The table lists 10 crystals of four elements with their mean nearest-neighbour distance and formation energy, calculated with PET-OMat-S in UPET 0.3.1.

```
crystal             mean nearest-neighbour distance (Å)  formation energy (eV/atom)
Y2ZnP2Br2 (R3m)                                  2.5750                      −1.185
Mn2CoRuGe2 (P-6m2)                               2.4670                      −0.155
Li3TaTe2Se2 (Cmm2)                               2.5447                      −0.872
Ni4AgPdSn2 (R3m)                                 2.6439                      −0.048
ZrHfCrN3 (P3m1)                                  2.1749                      −1.354
La12Mg2InPb (P1)                                 3.4081                      −0.155
MgGeSnS3 (P3m1)                                  2.7165                      −0.644
LiAl2AuPd4 (R-3m)                                2.5862                      −0.687
BaSiBH (P3m1)                                    1.8003                      −0.115
BaMnBiP (I4/mmm)                                 2.8417                      −0.548
```

The formation energy ranges from −1.354 eV/atom for ZrHfCrN3 to −0.048 eV/atom for Ni4AgPdSn2. The mean nearest-neighbour distance and the formation energy vary here without a clear connection.